# Maximum shift of a host atom, outward shift of the neighbours and defect formation energy of point defects in crystals that contain scandium

This table contains calculated values of maximum shift of a host atom, outward shift of the neighbours and defect formation energy for 9 point defects in crystals that contain scandium. The calculations used PBE and were carried out in Quantum ESPRESSO 7.5.

```
crystal	crystal structure	defect	max. shift of a host atom (Å)	mean outward shift of neighbours (Å)	defect formation energy (eV)
Sc4GaN5	R-3m	Sc vacancy (site 2 of 2), cell of 39 atoms	0.122	0.114	8.9
Sc2AlN3	P-3m1	Sc vacancy (site 1 of 3), cell of 47 atoms	0.108	0.099	9.0
Ba2ScTaO6	P4/mmm	Ba vacancy, cell of 29 atoms	0.116	0.066	8.0
ScZr	P3m1	Zr-on-Sc antisite (site 3 of 5), cell of 40 atoms	0.021	-0.007	-0.1
Sc2InN3	P-3m1	Sc-on-In antisite, cell of 36 atoms	0.069	-0.044	-4.3
ScCo2	cubic Laves	Sc vacancy, cell of 23 atoms	0.362	-0.045	1.6
ScAlBi2O6	R3	Sc-on-Bi antisite (site 2 of 2), cell of 30 atoms	0.334	-0.188	-5.1
ScInAu2O4	P-3m1	O vacancy (next to 1 Au and 3 Sc), cell of 31 atoms	0.919	-0.196	3.4
ScCuS2	P3m1	S vacancy (3-fold site), cell of 35 atoms	0.689	-0.660	2.8
```

Outward shift of the neighbours ranges from −0.660 Å for the S vacancy in ScCuS2 to 0.114 Å for the Sc vacancy in Sc4GaN5. On the whole, maximum shift of a host atom decreases as outward shift of the neighbours increases. Entries with a larger outward shift of the neighbours mostly show a smaller maximum shift of a host atom. The Sc vacancy in Sc4GaN5 and the Zr-on-Sc antisite in ScZr deviate from this tendency. The Sc vacancy in Sc4GaN5 has the larger outward shift of the neighbours of the two (0.114 Å against −0.007 Å), yet its maximum shift of a host atom is larger than that of the Zr-on-Sc antisite in ScZr (0.122 Å against 0.021 Å). The comparison of the Ba vacancy in Ba2ScTaO6 with the Sc-on-In antisite in Sc2InN3 gives a further deviation. Although the outward shift of the neighbours of the Ba vacancy in Ba2ScTaO6 is larger (0.066 Å against −0.044 Å), the maximum shift of a host atom of the Ba vacancy in Ba2ScTaO6 is larger (0.116 Å against 0.069 Å). The 3 crystals that contain nitrogen have a mean outward shift of the neighbours of 0.056 Å. The others have a mean of −0.172 Å.